Minimum direct gaps across crystals of space group R3m

For 17 crystals of space group R3m we have calculated the minimum direct gaps with PBE, and the runs were done in CP2K 2026.2. The results are tabulated below. The crystal structures had been relaxed beforehand with PBEsol. The column of mean atomic mass comes from the chemical formula, not from the calculations.

```json
[
  {"crystal": "MgScGaO4", "mean atomic mass (u)": 29, "minimum direct gap (eV)": 3.341},
  {"crystal": "Si2GeN4", "mean atomic mass (u)": 26, "minimum direct gap (eV)": 2.664},
  {"crystal": "Mg5SeS4", "mean atomic mass (u)": 33, "minimum direct gap (eV)": 2.611},
  {"crystal": "CsLiTaNbO6", "mean atomic mass (u)": 51, "minimum direct gap (eV)": 2.579},
  {"crystal": "Mg2Zn3S5", "mean atomic mass (u)": 41, "minimum direct gap (eV)": 2.343},
  {"crystal": "ZnS", "mean atomic mass (u)": 49, "minimum direct gap (eV)": 2.217},
  {"crystal": "AlGa3P4", "mean atomic mass (u)": 45, "minimum direct gap (eV)": 1.790},
  {"crystal": "TiSi4C5", "mean atomic mass (u)": 22, "minimum direct gap (eV)": 1.461},
  {"crystal": "B2PN", "mean atomic mass (u)": 17, "minimum direct gap (eV)": 1.444},
  {"crystal": "Al2GaInP4", "mean atomic mass (u)": 45, "minimum direct gap (eV)": 1.351},
  {"crystal": "CaSn2PbO6", "mean atomic mass (u)": 58, "minimum direct gap (eV)": 1.176},
  {"crystal": "Zr2AuRhSn2", "mean atomic mass (u)": 120, "minimum direct gap (eV)": 1.172},
  {"crystal": "MgPbSeS", "mean atomic mass (u)": 86, "minimum direct gap (eV)": 1.149},
  {"crystal": "Zr2NiPtSn2", "mean atomic mass (u)": 112, "minimum direct gap (eV)": 1.074},
  {"crystal": "Zr2CoAuSn2", "mean atomic mass (u)": 113, "minimum direct gap (eV)": 0.966},
  {"crystal": "SrHfO2", "mean atomic mass (u)": 75, "minimum direct gap (eV)": 0.632},
  {"crystal": "Al4InSb2As3", "mean atomic mass (u)": 69, "minimum direct gap (eV)": 0.458}
]
```

Taken across the table, the crystals with the higher mean atomic mass mostly show the smaller minimum direct gap. Compare CsLiTaNbO6 and B2PN. Although CsLiTaNbO6 has the higher mean atomic mass (51 u, with 17 u for B2PN), its minimum direct gap is larger, at 2.579 eV against 1.444 eV. Likewise for Zr2AuRhSn2 and Al4InSb2As3, where Zr2AuRhSn2 has the higher mean atomic mass of the two at 120 u (against 69 u for Al4InSb2As3) but a minimum direct gap of 1.172 eV, which is larger than the 0.458 eV found for Al4InSb2As3. Averaged over the 4 crystals that contain magnesium, the minimum direct gap is 2.361 eV. For the remainder the average is 1.460 eV.